Table of longitudinal speed of sound and elastic constant C12 for crystals of space group P3m1

Using UPET with PET-MAD-S 1.6, we calculated the longitudinal speed of sound and elastic constant C12 for 9 crystals of space group P3m1. The table shows what came out.

<table>
<tr><th>crystal</th><th>longitudinal speed of sound (km/s)</th><th>C12 (GPa)</th></tr>
<tr><td>TaNbN2</td><td>5.8</td><td>195</td></tr>
<tr><td>Nb4P3C</td><td>6.9</td><td>120</td></tr>
<tr><td>YAlN2</td><td>6.8</td><td>90</td></tr>
<tr><td>Ge5PbC6</td><td>6.9</td><td>85</td></tr>
<tr><td>Nb4As3C</td><td>6.3</td><td>84</td></tr>
<tr><td>InCuSeS</td><td>4.1</td><td>52</td></tr>
<tr><td>Mg6TeSe3S2</td><td>4.8</td><td>38</td></tr>
<tr><td>Mg2Hg2TeSe3</td><td>3.3</td><td>37</td></tr>
<tr><td>Cd5HgTe4Se2</td><td>3.0</td><td>34</td></tr>
</table>

- The longitudinal speed of sound and the elastic constant C12 mostly rise together here.
- Ge5PbC6 and TaNbN2 go against this. Although Ge5PbC6 has the higher longitudinal speed of sound of the two, 6.9 km/s against 5.8 km/s, its elastic constant C12 is lower, 85 GPa against 195 GPa.
- Averaged over the 4 crystals that contain selenium, the longitudinal speed of sound is 3.8 km/s. For the rest it is 6.5 km/s.